For 9 crystals of space group I4/m that contain oxygen, the table gives the density, band gap and volume per atom. These are calculated values, obtained with PBEsol in VASP.

```
crystal    density (g/cm³)  band gap (eV)  volume per atom (Å³)
ZnIn2GeO6            6.993          0.285                  11.0
Sr2RuGeO6            6.390          0.000                  11.6
Sr2CoReO6            7.141          0.000                  12.0
Ca2HfSnO6            6.212          4.112                  12.7
HfRuPb2O6           10.203          0.000                  12.9
Sr2CaWO6             5.993          3.009                  13.7
Ba2NbSnO6            6.612          0.000                  14.6
Ba2LaVO6             6.228          1.549                  14.9
Ba4CaO5              5.782          2.025                  19.2
```

Among these crystals, 3 contain calcium. Their mean band gap is 3.049 eV, while the rest have a mean band gap of 0.306 eV. As a rough rule in this set, the larger the band gap, the lower the density, with some pairs breaking the pattern. ZnIn2GeO6 runs against this trend. Its band gap is larger than that of Sr2RuGeO6 (0.285 eV against 0.000 eV), yet its density is higher (6.993 g/cm³ against 6.390 g/cm³). A further case is Ca2HfSnO6 compared with Ba4CaO5: Ca2HfSnO6 has a larger band gap, 4.112 eV against 2.025 eV, but a density that is higher, 6.212 g/cm³ against 5.782 g/cm³.